In the table below, 14 sheets that contain bismuth are listed together with their minimum direct gap, ionisation energy and mean nearest-neighbour distance, which were calculated with PBEsol using GPAW.

```
crystal    minimum direct gap (eV)  ionisation energy (eV)  mean nearest-neighbour distance (Å)
BiSbCl6                      2.868                     7.1                                 2.67
KBiCl4                       2.842                     7.4                                 2.76
BiSbBr6                      2.634                     6.7                                 2.82
BiPN2F2                      2.623                     5.4                                 1.68
Bi2BrClO2                    2.553                     7.2                                 2.57
BiAsN2F2                     2.400                     6.0                                 1.82
AgBiCl4                      1.625                     6.2                                 2.69
Bi2Te2S                      1.274                     5.4                                 2.99
HgBiSeS2                     0.944                     5.1                                 2.43
BiAsTe2Se                    0.856                     5.0                                 2.84
HgBiSe2S                     0.851                     5.2                                 2.43
InGeBiSe4                    0.829                     5.6                                 2.71
CuBiCl4                      0.755                     5.0                                 2.59
Ge2Bi2Se5                    0.717                     5.4                                 2.81
```

The minimum direct gap ranges from 0.717 eV for Ge2Bi2Se5 to 2.868 eV for BiSbCl6. As a rule, the crystals with the larger minimum direct gap are also those with the higher ionisation energy. BiAsTe2Se and Ge2Bi2Se5 run against this tendency. Although BiAsTe2Se has the larger minimum direct gap (0.856 eV, compared with 0.717 eV for Ge2Bi2Se5), its ionisation energy of 5.0 eV is lower than the 5.4 eV of Ge2Bi2Se5.